Computed formation energy and volume per atom for selected crystals of space group P4/mmm that contain sulfur

Using UPET with PET-MAD-S 1.6, the formation energy and volume per atom were calculated for each of 11 crystals of space group P4/mmm that contain sulfur, and the table records the results.

```
crystal,formation energy (eV/atom),volume per atom (Å³)
Zn4P2S,-0.059,17.853
Zn3CdTe2S2,-0.348,21.367
CdSnS2,-0.554,22.370
ScP2S4Cl,-0.564,23.136
ScP2S4Br,-0.565,23.739
ScP2S4I,-0.556,24.543
MgSn3Pb2S6,-0.694,24.575
Sn4Se3S,-0.414,26.759
BaNa4S2Br2,-1.675,31.508
ScBi2S4I,-0.806,33.270
BaNa4S2I2,-1.569,34.329
```

Reading down the column, we found the largest volume per atom for BaNa4S2I2 (34.329 Å³) and the smallest volume per atom for Zn4P2S (17.853 Å³). On the whole, the formation energy was lower where the volume per atom was larger.

Comparing Sn4Se3S with ScP2S4Cl gave a counterexample. The volume per atom of Sn4Se3S, 26.759 Å³, was larger than that of ScP2S4Cl, 23.136 Å³, whereas its formation energy, −0.414 eV/atom, was higher than the −0.564 eV/atom found for ScP2S4Cl. Taking only the 3 crystals that contain iodine, we obtained a mean volume per atom of 30.714 Å³, compared with 23.913 Å³ for all others. The values ScP2S4Cl 23.136 Å³, ScP2S4Br 23.739 Å³, ScP2S4I 24.543 Å³ showed the volume per atom rising at each step as one element was taken further down its group.